**Computed elastic constant C44, bulk modulus and Young's modulus for a set of crystals that contain phosphorus**

For 15 crystals that contain phosphorus, the elastic constant C44, bulk modulus and Young's modulus were computed with MACE-MPA-0 using MACE 0.3.16, and the results are collected in the following table.

```
crystal,structure,C44 (GPa),bulk modulus (GPa),Young's modulus (GPa)
SrPBr,I4mm,3.47,16,27
Ti4CdP4S,I4/mmm,8.36,64,54
KAg2PS4,I-42m,12.61,33,31
Ta4PBr,P4mm,17.65,59,85
AlIn4As3P2,R3m,21.03,63,66
Al3In2As3P2,R3m,25.56,72,79
Ga6Sb2P3N,P3m1,25.96,63,54
Al2Ga4As5P,P3m1,29.47,76,92
Ga2B2Sb3P,R3m,29.86,71,80
Ga4InP5,R3m,34.76,76,100
Al2Ga3InP6,P3m1,35.07,82,103
InB3P4,P-43m,55.92,112,114
Zr2PC,P4/mmm,80.00,154,259
B2PN,P3m1,87.16,187,236
Al4PN3,P-43m,101.97,153,184
```

- The lowest elastic constant C44 was calculated for SrPBr, 3.47 GPa, whereas Al4PN3 reaches the highest elastic constant C44 in the set, 101.97 GPa.
- The elastic constants C44 roughly follow the bulk moduli, with the higher elastic constants C44 found mostly among the crystals of higher bulk modulus.
- This does not hold for Ti4CdP4S compared with Ta4PBr. With a higher bulk modulus, 64 GPa versus 59 GPa, Ti4CdP4S nonetheless has a lower elastic constant C44, 8.36 GPa versus 17.65 GPa.